**A table of in-plane Young's modulus and mean nearest-neighbour distance for single layers**

Here we look at 7 single layers. Their in-plane Young's modulus and mean nearest-neighbour distance, given in the table, come from calculations with PBEsol carried out in VASP 6.6.1.

```
crystal      in-plane Young's modulus (N/m)  mean nearest-neighbour distance (Å)
SiSnCS                                64.56                               2.0068
SiPbCS                                53.11                               2.0285
ZnIn2Se4                              75.15                               2.5489
Ge2Sn2P2IBr                           63.26                               2.5992
ZnSnBr6                               19.57                               2.6042
CdHgBr4                               18.07                               2.7802
PbIBr                                 14.15                               3.0900
```

The mean nearest-neighbour distance is largest for PbIBr, at 3.0900 Å, and smallest for SiSnCS, at 2.0068 Å. As a rule, though not without exceptions, a larger mean nearest-neighbour distance goes together with a lower in-plane Young's modulus in this table. One exception is ZnIn2Se4 compared with SiSnCS. Its mean nearest-neighbour distance of 2.5489 Å exceeds the 2.0068 Å of SiSnCS, while its in-plane Young's modulus of 75.15 N/m is higher than the 64.56 N/m of SiSnCS. The crystals Ge2Sn2P2IBr and ZnSnBr6 have nearly the same mean nearest-neighbour distance, 2.5992 Å and 2.6042 Å, yet their in-plane Young's modulus differs clearly: 63.26 N/m against 19.57 N/m.